### Calculated minimum direct gap, ionisation energy and electron affinity for films that contain yttrium

For 6 films that contain yttrium, the minimum direct gap, ionisation energy and electron affinity were calculated with PBE using SIESTA, and the table gives the results. The geometries used here were relaxed with r2SCAN in an earlier step.

```
crystal         crystal structure    film  minimum direct gap (eV)  ionisation energy (eV)  electron affinity (eV)
YSc4N5(100)                  C2/m  18.8 Å                    0.324                     3.4                    3.16
YSc2In2N5(010)               Imm2   4.6 Å                    1.114                     3.7                    2.60
Ba2YNbO6(110)               Fm-3m   6.0 Å                    2.664                     4.7                    2.08
YN(110)                 rock salt  10.3 Å                    0.606                     2.5                    1.91
KYS2(11-20)                  R-3m   8.1 Å                    2.468                     4.3                    1.86
LaY3O6(11-20)                P3m1   7.4 Å                    3.279                     4.0                    0.82
```

The ionisation energy ranges from 2.5 eV for YN(110) to 4.7 eV for Ba2YNbO6(110). In most pairs, the crystal with the higher ionisation energy also has the larger minimum direct gap. YSc4N5(100) and YN(110) run against this tendency: YSc4N5(100) has the higher ionisation energy (3.4 eV against 2.5 eV), yet its minimum direct gap is smaller, 0.324 eV against 0.606 eV.